## Calculated effective hole mass, effective electron mass and band gap of crystals that contain bismuth

Calculations with LDA in FLEUR were made for 13 crystals that contain bismuth, and the effective hole mass, effective electron mass and band gap obtained from them are listed below. Relaxation of the crystal structures had been carried out earlier, with PBE+D3(BJ).

```
crystal	structure	hole mass (mₑ)	electron mass (mₑ)	band gap (eV)
Bi4TeS5	C2/m	0.3	0.17	0.506
Bi4TeSeS4	Cm	0.2	0.17	0.310
Bi4TeSe2S3	Cm	0.3	0.18	0.361
Bi2SI2O	P-4m2	0.9	0.19	1.075
LaBiTe2O	P4/nmm	0.6	0.25	0.476
BiIO	P4/nmm	0.6	0.26	1.460
Bi2SCl2O	P-4m2	0.7	0.27	1.085
BiSbSe2S	R3m	0.6	0.34	0.343
BiClO	P4/nmm	1.2	0.37	2.515
Bi2S2BrCl	Pmn2_1	0.7	0.40	1.695
BiBrO	P4/nmm	1.0	0.40	2.044
BiSbBr6	C2	2.1	0.57	2.163
TaBiC2	R3m	0.7	0.58	0.708
```

As a tendency, the effective electron mass increased along with the effective hole mass across the table. An exception was found in Bi2SI2O and BiSbSe2S. Although the effective hole mass was larger for Bi2SI2O (0.9 mₑ) than for BiSbSe2S (0.6 mₑ), the effective electron mass of Bi2SI2O was smaller: 0.19 mₑ against 0.34 mₑ. For the 4 crystals that contain tellurium, the mean effective electron mass was 0.19 mₑ. For the rest of the table it was 0.38 mₑ.